# Comparing band gap, mean nearest-neighbour distance and energy above the bulk among sheets that contain gallium

Below, 14 sheets that contain gallium are compared by their band gap, mean nearest-neighbour distance and energy above the bulk, each calculated with PBE+D3(BJ) as implemented in GPAW 26.7.0.

```
crystal            form  band gap (eV)  mean nearest-neighbour distance (Å)  energy above the bulk (J/m²)
GaIn2Te4       2 layers          0.000                                 2.78                          0.35
Ga5InTe6   single layer          1.377                                 2.59                          0.32
AlGaTe2        2 layers          1.136                                 2.58                          0.29
GaIn2Se4   single layer          0.000                                 2.58                          0.33
YGaSe3         2 layers          0.000                                 2.54                          0.52
GaInSe3        3 layers          0.000                                 2.51                          0.45
Ga3InSe4       2 layers          1.283                                 2.50                          0.30
Ga4TeSe3   single layer          1.623                                 2.49                          0.30
GaSBr      single layer          1.410                                 2.47                          0.24
GaIn2S4        2 layers          0.000                                 2.46                          0.31
NbGaSe2S2      2 layers          0.000                                 2.44                          0.43
Ga3SeS2        3 layers          1.544                                 2.38                          0.30
Ga6SeS5    single layer          2.316                                 2.37                          0.29
GaAuS2         4 layers          0.000                                 2.36                          0.49
```

Among these crystals, YGaSe3 has the highest energy above the bulk at 0.52 J/m², while GaSBr has the lowest at 0.24 J/m². Looking down the table, the crystals with a higher energy above the bulk mostly show a smaller band gap. Still, there are departures from the trend, such as Ga4TeSe3 and AlGaTe2. Here Ga4TeSe3 has the higher energy above the bulk, at 0.30 J/m² against 0.29 J/m², while its band gap is larger, at 1.623 eV against 1.136 eV.